### Calculated values: distance to the site's neighbours, change in volume per atom and gap between filled and empty levels of calcium-doped crystals

All values in the table were calculated with r2SCAN+rVV10 in the unnamed plane-wave code and give the distance to the site's neighbours, change in volume per atom and gap between filled and empty levels of 10 calcium-doped crystals.

| crystal | crystal structure | defect | mean distance to neighbours (Å) | change in volume (%) | gap between filled and empty levels (eV) |
|---|---|---|---|---|---|
| YScGaN3 | P3m1 | Ca-doped, cell of 24 atoms | 2.37 | 2.26 | 0.000 |
| SrCl2 | fluorite | Ca-doped, cell of 48 atoms | 2.93 | −0.75 | 5.766 |
| ZnS | P6_3mc | Ca-doped, cell of 32 atoms | 2.59 | 3.04 | 2.645 |
| Hf3N4 | I-43d | Ca-doped, cell of 28 atoms | 2.42 | 1.00 | 0.000 |
| PbTe | rock salt | Ca-doped, cell of 32 atoms | 3.21 | −0.22 | 1.041 |
| Cu2ZnSnS4 | I-42m | Ca-doped, cell of 32 atoms | 2.62 | 1.43 | 0.000 |
| CdS | zinc blende | Ca-doped, cell of 32 atoms | 2.68 | 1.29 | 1.662 |
| Ba4Zr3O10 | I4/mmm | Ca-doped, cell of 34 atoms | 2.77 | −1.64 | 3.745 |
| LiO | P6_3/mmc | Ca-doped, cell of 72 atoms | 2.24 | 3.43 | 0.000 |
| Mg2AlAgS4 | I-42m | Ca-doped, cell of 64 atoms | 2.66 | 0.99 | 2.893 |

Crystals with a larger gap between filled and empty levels tend to have a larger distance to the site's neighbours. Against this tendency, Ca-doped Mg2AlAgS4 has a larger gap between filled and empty levels than Ca-doped PbTe (2.893 eV and 1.041 eV) and still a smaller distance to the site's neighbours (2.66 Å and 3.21 Å).